Calculated band gaps for crystals that contain tin

For 11 crystals that contain tin, the band gaps were calculated with LDA using VASP. The values are given below. Structural relaxation was done separately with r2SCAN, and the relaxed structures were used as input. The column with the mean atomic mass is derived from the formula, not from the calculated results. Calculations of this type do not establish that the crystals can be made, and a number of them exist only on paper.

| crystal | band gap (eV) | mean atomic mass (u) |
|---|---|---|
| CdCu2SnSe3S (Cm) | 0.00 | 78.4 |
| Ni3Cu3Sn2 (R3m) | 0.00 | 75.5 |
| SiSn6C5 (Cm) | 0.00 | 66.7 |
| W3SnO8 (Immm) | 0.00 | 66.5 |
| CdSn2O3 (C2/m) | 1.02 | 66.3 |
| SnC (zinc blende) | 0.80 | 65.4 |
| SnC (P6_3mc) | 0.86 | 65.4 |
| SnC (WC type) | 0.00 | 65.4 |
| Sr2HfSnO6 (I4/m) | 4.08 | 56.8 |
| ScAlSnPbO6 (R3) | 2.25 | 49.4 |
| SiGe2SnO8 (Imm2) | 1.84 | 35.0 |

Where a crystal has a larger band gap than another, its mean atomic mass is in most cases lower. An exception is found for CdSn2O3 and SnC (zinc blende): CdSn2O3 has the larger band gap of the two (1.02 eV against 0.80 eV), yet its mean atomic mass is higher (66.3 u against 65.4 u). The mean band gap is 1.84 eV for the 5 crystals that contain oxygen and 0.28 eV for all others in the table.